### Data set of crystals that contain carbon with density and volume per atom

The data set covers 15 crystals that contain carbon. For each of them it gives the density and volume per atom, calculated with PBE using VASP 6.6.1.

\begin{tabular}{lrrr}
\hline
crystal & structure & density (g/cm³) & volume per atom (Å³) \\
\hline
SiCO4 & P4/nbm & 4.15 & 6.9 \\
Ti3NbC4 & R-3m & 5.64 & 10.5 \\
HfVWC3 & P3m1 & 11.70 & 10.6 \\
Ti2Ta3NbC6 & C2 & 10.19 & 10.9 \\
HfNbC2 & Fmmm & 10.35 & 11.8 \\
ScZnAlC2 & P-4m2 & 3.94 & 13.6 \\
HfTaC2 & P6\_3mc & 10.84 & 14.7 \\
HfTaSiC & R3m & 11.18 & 14.8 \\
Hf2PC & R-3m & 10.96 & 15.1 \\
ZrTaC & P3m1 & 10.21 & 15.4 \\
Si4Ge2SnC3 & Cm & 4.42 & 15.5 \\
Ni2TeCS2 & P2\_1 & 5.59 & 15.9 \\
Si5C & Imm2 & 2.55 & 16.5 \\
Zn3Cd3C2S2 & Cmm2 & 5.67 & 18.2 \\
ZrSi2Ge2C & Cm & 4.61 & 18.3 \\
\hline
\end{tabular}

In this table, density and volume per atom show no clear relation. All densities here follow from the mean atomic mass divided by the volume per atom. Taking the mass in u and the volume in Å³, the factor 1.6605 converts the result to g/cm³.

The highest density in the table belongs to HfVWC3, at 11.70 g/cm³, and the lowest to Si5C, at 2.55 g/cm³. A mean density of 11.01 g/cm³ is found for the 5 crystals that contain hafnium, and one of 5.70 g/cm³ for all others. A close match in density does not mean a close match in volume per atom. Ti3NbC4 has 5.64 g/cm³ and Ni2TeCS2 5.59 g/cm³, yet the volume per atom is 10.5 Å³ for the one and 15.9 Å³ for the other.